The following table holds the distance to the site's neighbours and change in volume per atom of 9 point defects in crystals that contain zinc. All values come from calculations with PBEsol in the unnamed plane-wave code.

```
crystal     crystal structure                                                              defect  mean distance to neighbours (Å)  change in volume (%)
Zn3Ni3Ge2                Pmm2                                                              25% Si                             2.57                  −1.3
Zn2GaAgSe4              I-42m                                           P-doped, cell of 32 atoms                             2.33                  −0.9
ScZnAlO4                  R3m  Li-doped, −3% biaxial strain in the (0001) plane, cell of 28 atoms                             1.95                  −0.4
ZnHgS2                 P6_3mc                                          Ga-doped, cell of 32 atoms                             2.32                  −0.4
Sr2ZnBiP               P2_1/m                                          Sn-doped, cell of 30 atoms                             2.63                  −0.2
BaZnPdSb2              P4/nmm                                          Pb-doped, cell of 30 atoms                             2.80                   0.4
Cu2ZnSnSe4                I-4                                          Ir-doped, cell of 40 atoms                             2.38                   0.7
MgZnCdO3                 P3m1                                          Cl-doped, cell of 36 atoms                             2.54                   3.0
Mg3ZnO4                  Pmmm                                                            8.33% In                             2.21                   4.5
```

The change in volume per atom spans from −1.3 % for Zn3Ni3Ge2 with 25% Si to 4.5 % for Mg3ZnO4 with 8.33% In. For these crystals, knowing the change in volume per atom tells us little about the distance to the site's neighbours. The 3 crystals that contain oxygen have a mean change in volume per atom of 2.4 %, and the others have one of −0.3 %.